Each row is one of 8 single layers that contain selenium. The columns hold the band gap, electron affinity, mean nearest-neighbour distance and ionisation energy. We calculated them in VASP 6.6.1 with PBE+D3(BJ).

```
crystal,band gap (eV),electron affinity (eV),mean nearest-neighbour distance (Å),ionisation energy (eV)
Zr3Se2S4,0.70,5.226,2.58,5.929
GeSe2,0.00,5.798,2.57,5.863
Hf4Se5S3,0.62,5.025,2.59,5.647
Pt5Se8S2,1.30,4.328,2.47,5.630
Pt2SnSe6,1.01,4.399,2.54,5.407
Pt4SnSe10,0.98,4.395,2.53,5.380
W5Se4S6,1.82,3.560,2.44,5.376
Bi2Sb4Te7Se2,0.62,4.355,3.00,4.975
```

Crystals with a higher ionisation energy tend to have a larger electron affinity as well. The tendency does not always hold. For Pt5Se8S2 the ionisation energy is 5.630 eV, for Pt4SnSe10 it is 5.380 eV. The electron affinity of Pt5Se8S2 is 4.328 eV, which is smaller than the 4.395 eV of Pt4SnSe10. The ionisation energy spans a range from 4.975 eV for Bi2Sb4Te7Se2 to 5.929 eV for Zr3Se2S4.